# Computed work function and maximum atomic spin moment of films with (111) faces

The table below lists 11 films with (111) faces with their work function and maximum atomic spin moment, all calculated with PBEsol in VASP 6.6.1.

```
crystal,crystal structure,film,work function (eV),max. spin moment of an atom (μB)
Mn2Ni3Pd3(111),–,"8 Å, Pd at the surface",5.202,3.44
La2MnAl3Ga3(111),–,"10 Å, Al at the surface",3.968,2.30
FeCo3(111),Cu3Au type,6.0 Å,5.139,2.64
Fe(111),bcc,10.5 Å,4.075,2.74
Ni3Cu(111),Cu3Au type,8.1 Å,5.194,0.50
TiAg3(111),Cu3Au type,4.7 Å,4.404,0.96
Fe2Au3(111),–,"12 Å, Fe at the surface",4.471,2.97
La2MnGa6(111),–,"10 Å, Ga at the surface",3.905,2.49
Fe3Ge(111),Cu3Au type,4.1 Å,4.813,2.30
Ti2Co3Pt15(111),–,"11 Å, Ti at the surface",5.372,2.00
MnPt3(111),Cu3Au type,11.2 Å,5.324,3.90
```

The work function and the maximum atomic spin moment appear unrelated in this table, at least in any clear way.